# Results for crystals of three elements: elastic constant C11, formation energy, bulk modulus and volume per atom

For 7 crystals of three elements, the elastic constant C11, formation energy, bulk modulus and volume per atom were calculated with PET-OMat-S using UPET 0.3.1, and the results are given below.

| crystal | C11 (GPa) | formation energy (eV/atom) | bulk modulus (GPa) | volume per atom (Å³) |
|---|---|---|---|---|
| TiAgRu2 (I-4m2) | 231.04 | 0.0737 | 196.4 | 14.983 |
| CrAgTe2 (P-3m1) | 86.73 | −0.1308 | 57.2 | 24.060 |
| AlAgTe2 (P-4m2) | 69.21 | −0.3440 | 42.7 | 31.468 |
| SrMgGe (P-6m2) | 78.40 | −0.4034 | 31.8 | 28.531 |
| VWB4 (P-6m2) | 567.14 | −0.4693 | 290.9 | 8.821 |
| Al4AsP3 (P3m1) | 141.89 | −0.5826 | 77.2 | 21.511 |
| Na8SeS3 (Pm-3m) | 42.37 | −1.0763 | 22.5 | 24.391 |

Crystals with a higher bulk modulus mostly had a higher elastic constant C11 as well. AlAgTe2 and SrMgGe did not follow this tendency. AlAgTe2 had the higher bulk modulus of the two (42.7 GPa against 31.8 GPa), but its elastic constant C11 of 69.21 GPa was lower than the 78.40 GPa of SrMgGe. VWB4 had the highest bulk modulus in the table (290.9 GPa), and Na8SeS3 had the lowest bulk modulus (22.5 GPa).